This table gives the maximum atomic spin moments of 13 crystals that contain rhenium. The figures were calculated, using PBE within CP2K. Note for reference: the atomic positions and cells were relaxed with rev-vdW-DF2 before these calculations were run. The mean atomic mass in the table is not a calculated result. It follows directly from the chemical formula.

```
crystal            mean atomic mass (u)  max. spin moment of an atom (μB)
PdReSe2S2 (P3m1)                     86                              0.00
ReSnS4 (P3m1)                        72                              0.86
Ag2ReCl6 (R-3)                       68                              2.57
ReSnSe2S2 (P3m1)                     88                              0.93
ReTe2 (CdI2 type)                   147                              1.20
ReSnSeS3 (P3m1)                      80                              0.91
ReMoSeS3 (P3m1)                      76                              0.45
ReSnSe4 (P-3m1)                     103                              1.09
Re2Te3Se (P3m1)                     139                              0.55
ReSnSe4 (P3m1)                      103                              1.04
Na2ReI6 (R-3)                       110                              2.70
ZrReSnSe6 (P3m1)                     97                              1.09
Re4Te5Se3 (P3m1)                    135                              0.72
```

In this table there is no clear relation between the maximum atomic spin moment and the mean atomic mass. For the maximum atomic spin moment, the extremes are Na2ReI6 (2.70 μB) and PdReSe2S2 (0.00 μB), the former being the largest and the latter the smallest. Of the crystals in the table, 9 contain selenium. Their maximum atomic spin moment averages 0.75 μB, against 1.83 μB for the others.